For 9 crystals of space group P6_3/mmc that contain manganese, the mean nearest-neighbour distance and density below were calculated with r2SCAN in the unnamed plane-wave code.

```
crystal     mean nearest-neighbour distance (Å)  density (g/cm³)
MnNiSn                                   2.6057             8.42
MnAgO2                                   2.0375             6.52
ThMn2                                    2.8833             9.32
Mn3Ir                                    2.4327            13.01
TaMn2                                    2.4826            12.55
Ba2Mn2As2O                               2.5004             5.34
Ba2Mn2Bi2O                               2.5931             6.65
Mn3Pt                                    2.4006            12.83
MnAl2Si                                  2.4564             4.20
```

- Density and mean nearest-neighbour distance show no clear relation in this table.
- The highest density belongs to Mn3Ir, the lowest to MnAl2Si.
- Mean density: 6.17 g/cm³ for the 3 crystals that contain oxygen, 10.05 g/cm³ for the rest.
- MnAgO2 and Ba2Mn2Bi2O have nearly the same density (6.52 g/cm³ and 6.65 g/cm³) but clearly different mean nearest-neighbour distance: 2.0375 Å against 2.5931 Å.